# Calculated volume per atom, minimum direct gap and effective electron mass of crystals of space group P-4m2

Below are 7 crystals of space group P-4m2 with their volume per atom, minimum direct gap and effective electron mass. The values come from calculations with PBEsol, run in VASP 6.6.1.

```
crystal,volume per atom (Å³),minimum direct gap (eV),electron mass (mₑ)
ZrHf2SnO8,11.070,2.63,0.45
GaIn3P4,23.990,0.70,0.06
Al3GaSb2As2,25.815,0.74,0.08
Li4Ti2SiSnO10,10.956,3.37,2.20
LaTaO4,12.299,2.48,0.81
YScN2,15.945,1.93,0.75
KLiH2S2,19.404,3.01,0.47
```

The volume per atom is largest for Al3GaSb2As2 (25.815 Å³) and smallest for Li4Ti2SiSnO10 (10.956 Å³). Crystals with a larger effective electron mass mostly have a smaller volume per atom. One exception is YScN2 against ZrHf2SnO8. YScN2 has the larger effective electron mass (0.75 mₑ against 0.45 mₑ), but its volume per atom is larger: 15.945 Å³ against 11.070 Å³. Of these crystals, 3 contain oxygen. Their mean volume per atom is 11.442 Å³, against 21.288 Å³ for the others.